**Transverse speed of sound, elastic constant C13 and bulk modulus of crystals of space group P-6m2 from calculation**

Using SevenNet 0.13.0, we computed the transverse speed of sound, elastic constant C13 and bulk modulus of 15 crystals of space group P-6m2 at the SevenNet-l3i5 level. The results are listed in the table.

```
crystal   transverse speed of sound (km/s)  C13 (GPa)  bulk modulus (GPa)
Co3Cu5                               2.124       87.9                 164
CoCu7                                2.418      128.7                 185
NbCo6Mo                              2.422      183.0                 244
MgScInC                              2.438       31.5                  53
TaCo6W                               2.460      212.4                 290
Nb2WCN2                              2.654      163.8                 256
TiCo6W                               2.662      156.6                 231
MnFeNi2                              3.119       95.1                 183
Mo2SiC                               3.301      131.7                 194
HfVN2                                3.390      185.7                 277
FeCo2Ni                              3.427      325.1                 431
TaNbC2                               3.637      165.6                 296
Ti2PBr                               3.882       36.4                  74
WMo2C3                               3.897      222.7                 382
TaNb2CN2                             3.900      208.9                 326
```

For the majority of entries, a crystal whose bulk modulus is higher than that of another also has a higher elastic constant C13. This trend is not without exceptions. TaNbC2 has a higher bulk modulus than HfVN2 (296 GPa against 277 GPa), yet its elastic constant C13 is lower (165.6 GPa against 185.7 GPa). Among the crystals considered, FeCo2Ni has the highest elastic constant C13 (325.1 GPa), whereas MgScInC has the lowest elastic constant C13 (31.5 GPa).

Not every crystal treated here is necessarily one that can be made, since calculations of this kind do not show this, and some exist only on paper.